This table gives 12 crystals of three elements and their density of states at the Fermi level and formation energy. All values come from PBEsol calculations run in Quantum ESPRESSO 7.5.

| crystal | structure | DOS at the Fermi level (states/eV per atom) | formation energy (eV/atom) |
|---|---|---|---|
| InBP2 | R3m | 0.09 | 0.14 |
| VWC2 | P-6m2 | 0.53 | -0.16 |
| Cd3Pd3Sb2 | Pm | 0.40 | -0.26 |
| RuMoP | P-62m | 0.78 | -0.30 |
| Ta2CrC2 | R-3m | 0.58 | -0.33 |
| TiCrSe2 | P-3m1 | 0.83 | -0.72 |
| Zr2P2S | P6_3/mmc | 0.06 | -0.88 |
| Ba2CuSe3 | P-6 | 1.48 | -1.00 |
| ZrMoP | P-62m | 0.44 | -1.09 |
| Nb3CrN4 | Imm2 | 0.38 | -1.13 |
| TiCr3O6 | R3 | 0.39 | -2.28 |
| TiV3O6 | R3 | 0.63 | -2.56 |

In this table, the density of states at the Fermi level and the formation energy show no clear relation. The lowest density of states at the Fermi level is found for Zr2P2S, with 0.06 states/eV per atom. The highest is found for Ba2CuSe3, with 1.48 states/eV per atom.